Calculated quantities: layer spacing, mean nearest-neighbour distance and energy above the bulk. Set: 6 sheets that contain phosphorus. Method: SevenNet-0+D3(BJ). Program: SevenNet.

| crystal | form | layer spacing (Å) | mean nearest-neighbour distance (Å) | energy above the bulk (J/m²) |
|---|---|---|---|---|
| Cd2PCl | 2 layers | 7.09 | 2.5381 | 0.246 |
| Cu2WP2Cl2 | 2 layers | 5.32 | 2.2864 | 0.454 |
| NbInP2Br2 | 2 layers | 6.09 | 2.5302 | 0.296 |
| Zn2PI | 3 layers | 7.24 | 2.4155 | 0.297 |
| AsPO4 | 2 layers | 4.03 | 1.5956 | 0.796 |
| CuSbPCl | 3 layers | 7.12 | 2.4954 | 0.619 |

The largest value of mean nearest-neighbour distance is found for Cd2PCl, the smallest for AsPO4. The two values are 2.5381 Å and 1.5956 Å. In general, where the energy above the bulk is higher, the mean nearest-neighbour distance is smaller. CuSbPCl and Cu2WP2Cl2 deviate from this tendency. CuSbPCl has the higher energy above the bulk of the two (0.619 J/m² against 0.454 J/m²), yet its mean nearest-neighbour distance is larger than that of Cu2WP2Cl2 (2.4954 Å against 2.2864 Å).